**Computed basal-plane product of resistivity and mean free path, maximum zone-centre phonon frequency without LO shift and c-axis Drude plasma energy for a set of crystals of space group P-6m2**

For 10 crystals of space group P-6m2, the basal-plane product of resistivity and mean free path, maximum zone-centre phonon frequency without LO shift and c-axis Drude plasma energy were calculated with PBEsol in VASP and are given in the table.

<table>
<tr><th>crystal</th><th>basal-plane product of resistivity and mean free path (×10⁻¹⁶ Ω m²)</th><th>max. phonon at Γ, no LO shift (cm⁻¹)</th><th>c-axis Drude plasma energy (eV)</th></tr>
<tr><td>TiWN2</td><td>27.220</td><td>627</td><td>1.3</td></tr>
<tr><td>In2Ni3Pd</td><td>10.346</td><td>285</td><td>3.2</td></tr>
<tr><td>NbVN2</td><td>19.806</td><td>647</td><td>3.4</td></tr>
<tr><td>CoNiRu2</td><td>5.070</td><td>295</td><td>4.5</td></tr>
<tr><td>In2Ni3Cu</td><td>16.737</td><td>276</td><td>5.1</td></tr>
<tr><td>Co2CuAg</td><td>5.954</td><td>265</td><td>5.6</td></tr>
<tr><td>Cu2SnSb</td><td>9.210</td><td>229</td><td>6.5</td></tr>
<tr><td>Au2SnBi</td><td>10.203</td><td>156</td><td>6.5</td></tr>
<tr><td>Cu2SnBi</td><td>8.767</td><td>210</td><td>6.7</td></tr>
<tr><td>Zn3Pt</td><td>9.564</td><td>222</td><td>8.0</td></tr>
</table>

- The highest maximum zone-centre phonon frequency without LO shift in the table belongs to NbVN2 (647 cm⁻¹), the lowest to Au2SnBi (156 cm⁻¹).
- The tendency is clear but not strict: a higher c-axis Drude plasma energy usually means a lower maximum zone-centre phonon frequency without LO shift.
- Compare Zn3Pt with Au2SnBi: c-axis Drude plasma energy 8.0 eV against 6.5 eV, maximum zone-centre phonon frequency without LO shift 222 cm⁻¹ against 156 cm⁻¹. The c-axis Drude plasma energy of Zn3Pt is higher, yet its maximum zone-centre phonon frequency without LO shift is higher.
- For the 3 crystals that contain tin, the mean maximum zone-centre phonon frequency without LO shift is 198 cm⁻¹, against 374 cm⁻¹ for the others.